### Calculated minimum optical phonon frequency, band gap, maximum zone-centre phonon frequency without LO shift and volume per atom of crystals that contain sulfur

We ran LDA calculations in GPAW for 11 crystals that contain sulfur. The table shows the resulting minimum optical phonon frequency, band gap, maximum zone-centre phonon frequency without LO shift and volume per atom.

```json
[
  {"crystal": "Li2S", "structure": "antifluorite", "min. optical phonon at Γ (cm⁻¹)": 350.92, "band gap (eV)": 3.128, "max. phonon at Γ, no LO shift (cm⁻¹)": 396.99, "volume per atom (Å³)": 14.6},
  {"crystal": "BaSnS2", "structure": "R-3m", "min. optical phonon at Γ (cm⁻¹)": 41.27, "band gap (eV)": 1.150, "max. phonon at Γ, no LO shift (cm⁻¹)": 235.93, "volume per atom (Å³)": 27.2},
  {"crystal": "MgCd2Te2S", "structure": "I-4m2", "min. optical phonon at Γ (cm⁻¹)": 37.70, "band gap (eV)": 1.071, "max. phonon at Γ, no LO shift (cm⁻¹)": 293.21, "volume per atom (Å³)": 29.2},
  {"crystal": "WS2", "structure": "P6_3/mmc", "min. optical phonon at Γ (cm⁻¹)": 28.52, "band gap (eV)": 0.824, "max. phonon at Γ, no LO shift (cm⁻¹)": 441.31, "volume per atom (Å³)": 17.1},
  {"crystal": "ZrS2", "structure": "CdI2 type", "min. optical phonon at Γ (cm⁻¹)": 162.52, "band gap (eV)": 0.442, "max. phonon at Γ, no LO shift (cm⁻¹)": 325.65, "volume per atom (Å³)": 20.9},
  {"crystal": "Sc2SeS2", "structure": "I-4m2", "min. optical phonon at Γ (cm⁻¹)": 31.55, "band gap (eV)": 0.271, "max. phonon at Γ, no LO shift (cm⁻¹)": 386.90, "volume per atom (Å³)": 22.7},
  {"crystal": "NaAuS", "structure": "P6_3/mmc", "min. optical phonon at Γ (cm⁻¹)": 35.73, "band gap (eV)": 0.000, "max. phonon at Γ, no LO shift (cm⁻¹)": 180.08, "volume per atom (Å³)": 19.6},
  {"crystal": "ZrS", "structure": "WC type", "min. optical phonon at Γ (cm⁻¹)": 325.70, "band gap (eV)": 0.000, "max. phonon at Γ, no LO shift (cm⁻¹)": 337.16, "volume per atom (Å³)": 16.9},
  {"crystal": "GaCuS2", "structure": "P4/mmm", "min. optical phonon at Γ (cm⁻¹)": 75.21, "band gap (eV)": 0.000, "max. phonon at Γ, no LO shift (cm⁻¹)": 339.34, "volume per atom (Å³)": 15.0},
  {"crystal": "TaS2", "structure": "CdI2 type", "min. optical phonon at Γ (cm⁻¹)": 227.30, "band gap (eV)": 0.000, "max. phonon at Γ, no LO shift (cm⁻¹)": 377.53, "volume per atom (Å³)": 17.9},
  {"crystal": "Hg4SeS3", "structure": "P3m1", "min. optical phonon at Γ (cm⁻¹)": 20.12, "band gap (eV)": 0.000, "max. phonon at Γ, no LO shift (cm⁻¹)": 286.31, "volume per atom (Å³)": 25.5}
]
```

We see no clear link between the maximum zone-centre phonon frequency without LO shift and the band gap here.